The table lists the mean nearest-neighbour distances of 8 crystals of two elements, calculated with PET-OMat-S in UPET 0.3.1. The mean atomic mass is fixed by the formula and is not an output of the calculations.

```
crystal	mean nearest-neighbour distance (Å)	mean atomic mass (u)
GaFe3 (P6_3/mmc)	2.516	59.31
FeCo (P4/mmm)	2.470	57.39
Si5Sn7 (P3m1)	2.607	80.95
KS (P6_3/mmc)	3.205	35.58
VCu (CsCl type)	2.565	57.24
NiCu3 (I4/mmm)	2.524	62.33
PdSe (P4_2/mmc)	2.468	92.70
Si5Sn2 (R3m)	2.438	53.98
```

The mean atomic mass and the mean nearest-neighbour distance appear unrelated for these crystals. The mean nearest-neighbour distance ranges from 2.438 Å for Si5Sn2 to 3.205 Å for KS.